## Computed Fermi velocity and maximum atomic spin moment for selected crystals of three elements

For this exercise, the Fermi velocity and maximum atomic spin moment of 12 crystals of three elements were calculated with PBEsol, using ABINIT 10.8.3, and collected in the table below.

```
crystal,mean Fermi velocity (×10⁵ m/s),max. spin moment of an atom (μB)
HfCrN2 (P3m1),3.777,1.964
TiVN2 (P-3m1),2.631,0.340
ZrTiN2 (P-6m2),2.786,0.290
VMnB2 (Amm2),2.672,1.332
CoAgAu2 (C2/m),2.782,1.774
AlCo2Ru (Heusler),3.030,1.496
HfVFe2 (Heusler),2.596,0.700
VBeFe2 (Heusler),2.367,0.540
CaCoO2 (P4/mmm),2.820,1.558
Co2MoGe (Heusler),1.582,0.928
Co2RhRu (P3m1),3.658,1.695
TiCrN2 (P4/mmm),5.306,2.224
```

At one end of the range stood TiCrN2, with a Fermi velocity of 5.306 ×10⁵ m/s, the highest Fermi velocity in the table. At the other end stood Co2MoGe, with 1.582 ×10⁵ m/s. The table showed a tendency for the Fermi velocity to be higher in crystals whose maximum atomic spin moment was larger. One exception was Co2MoGe. Its maximum atomic spin moment of 0.928 μB was larger than the 0.290 μB of ZrTiN2, but its Fermi velocity of 1.582 ×10⁵ m/s was lower than the 2.786 ×10⁵ m/s of ZrTiN2. For the 4 entries that contain nitrogen, the mean Fermi velocity came to 3.625 ×10⁵ m/s, whereas the other entries gave 2.688 ×10⁵ m/s.